### Table of effective hole mass, effective electron mass and volume per atom for crystals that contain aluminium

This table gives the effective hole mass, effective electron mass and volume per atom of 7 crystals that contain aluminium. All values were calculated with r2SCAN using VASP.

| crystal | hole mass (mₑ) | electron mass (mₑ) | volume per atom (Å³) |
|---|---|---|---|
| AlBAs2 (I2_12_12_1) | 0.28 | 0.35 | 17.98 |
| AlB5O (C2/m) | 0.36 | 0.36 | 8.64 |
| AlGa2N3 (P6_3mc) | 0.61 | 0.23 | 11.09 |
| Al4C3 (R-3m) | 0.75 | 0.35 | 11.43 |
| ScAl2InSe6 (Cm) | 1.11 | 0.26 | 24.30 |
| Al3InO6 (Pm) | 2.86 | 0.38 | 10.76 |
| LuAl2GaO6 (R3) | 3.18 | 0.38 | 9.94 |

Separating the 3 crystals that contain oxygen from the rest gives mean effective electron masses of 0.37 mₑ and 0.30 mₑ, respectively. As a rule, though with some exceptions, I find a smaller effective electron mass for crystals whose volume per atom is larger. For AlBAs2 and AlGa2N3, the trend is reversed: AlBAs2 has the larger volume per atom of the two (17.98 Å³ and 11.09 Å³), but the effective electron mass of AlBAs2 (0.35 mₑ) is larger than that of AlGa2N3 (0.23 mₑ).